# Table of lattice parameter a, density and band gap for crystals of space group R32

Listed below are 8 crystals of space group R32 with their lattice parameter a, density and band gap. All values were calculated with revPBE in SIESTA.

| crystal | a (Å) | density (g/cm³) | band gap (eV) |
|---|---|---|---|
| ScAlO3 | 5.14 | 3.8 | 4.3 |
| ScGaO3 | 5.26 | 4.8 | 3.5 |
| VFeO3 | 5.08 | 5.0 | 0.0 |
| LaYAl2O6 | 5.39 | 5.7 | 4.5 |
| Zn5Pb | 4.77 | 7.5 | 0.0 |
| TaNb2C3 | 5.31 | 9.5 | 0.0 |
| Ta2NbN3 | 5.14 | 12.4 | 0.0 |
| Ta2WN3 | 5.09 | 15.0 | 0.0 |

The band gap and the density broadly run in opposite directions: the crystals with a larger band gap mostly have a lower density. An exception is seen with LaYAl2O6 and ScGaO3: LaYAl2O6 has the larger band gap (4.5 eV against 3.5 eV), yet its density (5.7 g/cm³) is higher than that of ScGaO3 (4.8 g/cm³).

The highest density in the table is found for Ta2WN3 (15.0 g/cm³), and the lowest for ScAlO3 (3.8 g/cm³). For the 3 crystals that contain tantalum, the mean density is 12.3 g/cm³. For the remaining ones, it is 5.4 g/cm³. It should be borne in mind that revPBE usually gives band gaps smaller than those measured. revPBE usually gives volumes slightly larger than measured, and so densities that are slightly too low.